Table of crystals that contain nitrogen with band gaps

We calculate band gaps for 13 crystals that contain nitrogen with G0W0@PBE, running ABINIT 10.8.3, and list the results below. The structures come from an earlier relaxation with LDA, a different method from the one used here. The mean atomic mass follows from the formula of each crystal and is no output of the calculations.

\begin{tabular}{lrrr}
\hline
crystal & structure & mean atomic mass (u) & band gap (eV) \\
\hline
MgBe2N2 & P-3m1 & 14 & 5.8 \\
KLi2BN2 & I4/mmm & 15 & 5.3 \\
ScAlN2 & P-6m2 & 25 & 2.7 \\
ScAlN2 & P4/mmm & 25 & 1.6 \\
LiZnN & half-Heusler & 29 & 1.5 \\
ScGa2N3 & P3m1 & 38 & 3.0 \\
Sc2InN3 & P-3m1 & 41 & 2.0 \\
InAlN2 & P3m1 & 42 & 1.9 \\
ScInN2 & P4/mmm & 47 & 1.4 \\
ScInN2 & P3m1 & 47 & 2.3 \\
Ga2InN3 & P3m1 & 49 & 1.2 \\
GaInN2 & P3m1 & 53 & 0.9 \\
YInN2 & P3m1 & 58 & 1.0 \\
\hline
\end{tabular}

The band gap is largest for MgBe2N2 (5.8 eV) and smallest for GaInN2 (0.9 eV). The band gap and the mean atomic mass tend to move in opposite directions: a larger band gap usually comes with a lower mean atomic mass. Compare ScInN2 (P3m1) with LiZnN: the band gap of ScInN2 (P3m1) is larger (2.3 eV against 1.5 eV), and still its mean atomic mass is higher, at 47 u against 29 u. Averaged over the 7 crystals that contain indium, the band gap is 1.5 eV, against 3.3 eV for the rest.